# Transverse speed of sound and minimum optical phonon frequency in crystals that contain lutetium

Calculations with SevenNet-0 in SevenNet give the transverse speed of sound and minimum optical phonon frequency of the 9 crystals that contain lutetium shown in the table.

```
crystal           structure  transverse speed of sound (km/s)  min. optical phonon at Γ (cm⁻¹)
LuCuO3     cubic perovskite                              3.05                             -190
La3LuO6                 R-3                              2.50                               66
LuYSi2O7                 C2                              3.46                               98
LuScPCl                 R3m                              1.99                              103
Lu3Si5N9O              Pbcm                              3.98                              -30
Lu2HfSiO7                Cm                              2.54                               77
LaLuCO                  R3m                              2.05                               77
LuGaO3                   Cm                              2.00                               78
Lu3InS4               Pm-3m                              1.55                              -42
```

The highest minimum optical phonon frequency, 103 cm⁻¹, belongs to LuScPCl, the lowest, -190 cm⁻¹, to LuCuO3. Here transverse speed of sound gives no clear indication of minimum optical phonon frequency.

Negative values among the tabulated phonon frequencies correspond to imaginary modes, meaning that the structure in this form is not stable.